Calculations with LDA in GPAW were carried out for 8 crystals of space group C2/m, and the resulting effective hole mass and band gap are tabulated below. The crystal structures had been relaxed with rev-vdW-DF2 before these calculations were made. Band gaps calculated with LDA are usually smaller than measured ones.

\begin{tabular}{lrr}
\hline
crystal & hole mass (mₑ) & band gap (eV) \\
\hline
PtSn3Se8 & 0.3 & 0.32 \\
MnSbS3 & 0.6 & 0.32 \\
Sn2H2Se & 0.3 & 0.38 \\
GeSnBi4Te8 & 0.1 & 0.40 \\
ZnGeO2 & 0.8 & 0.83 \\
MnI2 & 0.6 & 0.93 \\
CdSnI2Br2 & 1.0 & 1.59 \\
BaSn2PbF8 & 2.6 & 3.84 \\
\hline
\end{tabular}

On the whole, a larger effective hole mass is accompanied by a larger band gap, though some exceptions occur. If MnSbS3 is compared with GeSnBi4Te8, the tendency is seen to be reversed. The effective hole mass of MnSbS3 (0.6 mₑ) is larger than that of GeSnBi4Te8 (0.1 mₑ), whereas its band gap (0.32 eV) is smaller than that of GeSnBi4Te8 (0.40 eV).